# Films that contain zinc, minimum direct gap, electron affinity and ionisation energy

For 10 films that contain zinc we now have minimum direct gap, electron affinity and ionisation energy, calculated at the PBE level in CP2K 2026.2. They are all in the table. All geometries had been relaxed with LDA before this step.

| crystal | crystal structure | film | minimum direct gap (eV) | electron affinity (eV) | ionisation energy (eV) |
|---|---|---|---|---|---|
| CaZn2Sb2(11-20) | P-3m1 | 4.4 Å | 1.59 | 3.3 | 4.57 |
| ZnGeAs2(110) | I-42d | 4.0 Å | 1.15 | 4.3 | 5.36 |
| ZnSe(110) | zinc blende | 7.9 Å | 2.05 | 3.5 | 5.58 |
| MgZn2O3(11-20) | P3m1 | 6.4 Å | 1.88 | 3.8 | 5.66 |
| MgZnO2(010) | Cm | 6.5 Å | 2.17 | 3.5 | 5.67 |
| Zn5Se2S3(11-20) | R3m | 5.7 Å | 2.52 | 3.4 | 5.88 |
| Zn3Cd2Se2S3(11-20) | R3m | 5.9 Å | 2.19 | 3.7 | 5.91 |
| ScZnAlO4(11-20) | R3m | 6.4 Å | 3.38 | 2.7 | 6.02 |
| ZnS(11-20) | R3m | 5.6 Å | 2.84 | 3.3 | 6.10 |
| TiZnMoO6(010) | Cm | 5.5 Å | 2.16 | 5.1 | 7.22 |

Roughly speaking, ionisation energy follows minimum direct gap: a larger minimum direct gap mostly goes with a higher ionisation energy. Zn5Se2S3(11-20) and TiZnMoO6(010) don't fit this. The minimum direct gap of Zn5Se2S3(11-20) is larger (2.52 eV vs. 2.16 eV), but its ionisation energy of 5.88 eV is lower than the 7.22 eV of TiZnMoO6(010). TiZnMoO6(010) comes out with the highest ionisation energy, 7.22 eV. The lowest ionisation energy belongs to CaZn2Sb2(11-20), at 4.57 eV. If we group the 4 crystals that contain oxygen on their own, their ionisation energy averages 6.14 eV. The others average 5.57 eV.